The mean nearest-neighbour distance and longitudinal speed of sound of crystals of space group Cm from calculation

Each of the 10 crystals of space group Cm in the table has been treated with PET-OMAD-S in UPET 0.3.1, and the mean nearest-neighbour distance and longitudinal speed of sound given there are the results of these calculations.

\begin{tabular}{lrr}
\hline
crystal & mean nearest-neighbour distance (Å) & longitudinal speed of sound (km/s) \\
\hline
Si3GeSnPb3 & 2.55 & 3.4 \\
ZnCd3Se4 & 2.54 & 3.7 \\
ZnCd4Se4S & 2.52 & 3.8 \\
MgZnSe2 & 2.47 & 4.3 \\
Al2GaInSb2P2 & 2.49 & 4.7 \\
AlGa3InAs3P2 & 2.41 & 5.0 \\
Al5GaInAs6P & 2.44 & 5.3 \\
HfSi5Ge5C & 2.24 & 5.3 \\
B6Sb5As & 2.18 & 5.7 \\
Al2B4Sb2As3P & 2.16 & 6.0 \\
\hline
\end{tabular}

Where the longitudinal speed of sound is higher, the mean nearest-neighbour distance is usually smaller. The tendency is not without exceptions. Thus Al2GaInSb2P2 has a higher longitudinal speed of sound than MgZnSe2 (4.7 km/s against 4.3 km/s), yet its mean nearest-neighbour distance is larger: 2.49 Å compared with 2.47 Å. The 4 crystals that contain arsenic have a mean longitudinal speed of sound of 5.5 km/s, compared with 4.2 km/s for the rest.